### Selected crystals of space group Pm that contain silicon and their calculated mean nearest-neighbour distance, formation energy and density

Calculations with PBEsol in the unnamed code provided the mean nearest-neighbour distance, formation energy and density of the 9 crystals of space group Pm that contain silicon collected in the following table. The column for mean atomic mass is derived from the composition of each crystal rather than from the calculations.

```
crystal      mean nearest-neighbour distance (Å)  mean atomic mass (u)  formation energy (eV/atom)  density (g/cm³)
Ni6PtIrSi8                                 2.294                  60.3                     −0.6245             7.98
Ni2Pt2SiGe3                                2.391                  94.2                     −0.4812            10.83
NiPt2IrSi4                                 2.367                  94.2                     −0.7254            11.23
Si3Ge3Sn2                                  2.449                  67.4                      0.1069             4.59
CoPt3SiGe3                                 2.404                 111.3                     −0.5319            12.38
HfSi2N4                                    1.777                  41.5                     −1.1679             5.64
NiAuPd2Si4                                 2.385                  72.6                     −0.4111             8.34
Ni3RuSiGe3                                 2.346                  65.4                     −0.4159             8.24
Si2Ge3SnPbC                                2.235                  76.5                      0.3823             5.77
```

As a rule, though with some deviations, the crystals whose mean atomic mass is higher are also those whose density is higher. A counterexample is provided by Si3Ge3Sn2 and Ni6PtIrSi8. With a mean atomic mass of 67.4 u, Si3Ge3Sn2 exceeds the 60.3 u of Ni6PtIrSi8 in this respect, yet its density is lower: 4.59 g/cm³, as opposed to 7.98 g/cm³ for Ni6PtIrSi8.

The volume per atom of Si3Ge3Sn2 is 24.4 Å³, whereas that of Ni6PtIrSi8 is 12.5 Å³. Because density is the mean atomic mass divided by this volume, the more spacious arrangement of Si3Ge3Sn2 makes it the less dense crystal even though its atoms are heavier. The values of the density span the interval between 4.59 g/cm³, found for Si3Ge3Sn2, and 12.38 g/cm³, found for CoPt3SiGe3.